Formation energy and effective hole mass for crystals of space group I-4m2

This table holds formation energy and effective hole mass of 12 crystals of space group I-4m2. None of it is measured. I calculated everything with r2SCAN in GPAW.

| crystal | formation energy (eV/atom) | hole mass (mₑ) |
|---|---|---|
| KAlF4 | -3.487 | 3.567 |
| NbAlO4 | -3.010 | 2.837 |
| Lu2VAsS8 | -1.161 | 1.207 |
| CaMgHN | -0.704 | 1.045 |
| AlB2PN2 | -0.680 | 0.391 |
| AlGa2P2N | -0.422 | 0.298 |
| Al3As2P | -0.669 | 0.298 |
| Al2GaSbAs2 | -0.423 | 0.193 |
| AlIn2As2P | -0.465 | 0.167 |
| AlGa2As2N | -0.296 | 0.155 |
| AlIn2Sb2P | -0.275 | 0.128 |
| In3As2P | -0.389 | 0.071 |

The formation energy is highest for AlIn2Sb2P, with -0.275 eV/atom, and lowest for KAlF4, with -3.487 eV/atom. A higher formation energy tends to go with a smaller effective hole mass, though not in every case. Compare AlGa2P2N and AlIn2As2P. The formation energy of AlGa2P2N is higher (-0.422 eV/atom against -0.465 eV/atom), but its effective hole mass, 0.298 mₑ, is larger than that of AlIn2As2P, 0.167 mₑ. 6 crystals contain phosphorus. Their formation energy averages -0.483 eV/atom, against -1.514 eV/atom for the remaining ones.